For 14 crystals of space group R3m I computed the density of states near the Fermi level, mean nearest-neighbour distance and formation energy with PBE. The calculations were carried out in GPAW 26.7.0, and the table summarizes the results. Unlike the other columns, the mean atomic mass is not a result of the calculations but is fixed by the formula.

```
crystal     DOS within 0.2 eV of the Fermi level (states/eV per atom)  mean nearest-neighbour distance (Å)  formation energy (eV/atom)  mean atomic mass (u)
AlNiAg                                                          0.502                                2.525                       -0.10                  64.5
MgRuAs2                                                         0.915                                2.420                        0.06                  68.8
SnPbSbP                                                         0.421                                2.776                        0.19                 119.7
Mn2CoAgSb2                                                      0.335                                2.537                        0.08                  86.7
CaSiGe                                                          0.194                                2.699                       -0.41                  46.9
AlNiCuIr                                                        0.762                                2.476                       -0.20                  85.4
InBAsP                                                          0.211                                2.223                        0.29                  57.9
Li2Cd4AuPt                                                      0.286                                2.779                       -0.32                 106.9
InAuSeS                                                         0.491                                2.751                       -0.18                 105.7
GeSnC2                                                          0.063                                1.841                        0.70                  53.8
ZrTiC                                                           0.569                                2.185                       -0.66                  50.4
LuYBiP                                                          0.269                                2.888                       -1.18                 126.0
TiMoCN                                                          0.399                                2.128                       -0.73                  42.5
ZrTaC2                                                          0.384                                2.095                       -0.24                  74.0
```

The formation energies and densities of states near the Fermi level in the table do not vary together in any evident manner. In this set, the density of states near the Fermi level is highest for MgRuAs2 and lowest for GeSnC2, at 0.915 states/eV per atom and 0.063 states/eV per atom respectively.